Computed band gap and lattice parameter a of selected crystals of space group P6_3/mmc that contain oxygen

For 6 crystals of space group P6_3/mmc that contain oxygen, the table lists band gap and lattice parameter a as calculated at the MS-PBEl level in VASP.

| crystal | band gap (eV) | a (Å) |
|---|---|---|
| YAgO2 | 2.682 | 3.538 |
| AlAgO2 | 1.585 | 2.903 |
| LiYO2 | 3.818 | 3.490 |
| YCuO2 | 2.812 | 3.559 |
| CsYO2 | 1.497 | 3.584 |
| YAuO2 | 2.801 | 3.595 |

The band gap and the lattice parameter a do not follow each other in any clear way here. Down the group, the band gap shows no steady trend: YCuO2 2.812 eV, YAgO2 2.682 eV, YAuO2 2.801 eV. Of all entries, LiYO2 shows the largest band gap (3.818 eV) and CsYO2 the smallest (1.497 eV).